The table collects calculated lattice parameter a and density for 8 crystals of space group Fm-3m that contain oxygen. The method was PET-OMat-S, and the program UPET. The column for mean atomic mass is included for comparison. It is fixed by the formula rather than obtained from the calculations.

```
crystal,a (Å),density (g/cm³),mean atomic mass (u)
Y2AlFeO6,7.4873,5.6,35.7
Sr2ZnMoO6,8.0168,5.6,43.3
Sr2TiSnO6,8.0577,5.6,43.8
NaLaSn2O6,8.1465,6.1,49.5
Ba2ZrGeO6,8.1762,6.5,53.5
Ba2ZrSnO6,8.4181,6.5,58.1
Ba2ZrPbO6,8.5721,7.1,66.9
Ba2TaBiO6,8.6863,7.7,76.1
```

There is a tendency for density and lattice parameter a to go together: a higher density generally comes with a larger lattice parameter a. Averaged over the 4 crystals that contain barium, the density is 7.0 g/cm³. Over the remaining crystals it is 5.7 g/cm³.

The calculations leave open whether each of these crystals can be made, and some of them have so far existed only on paper.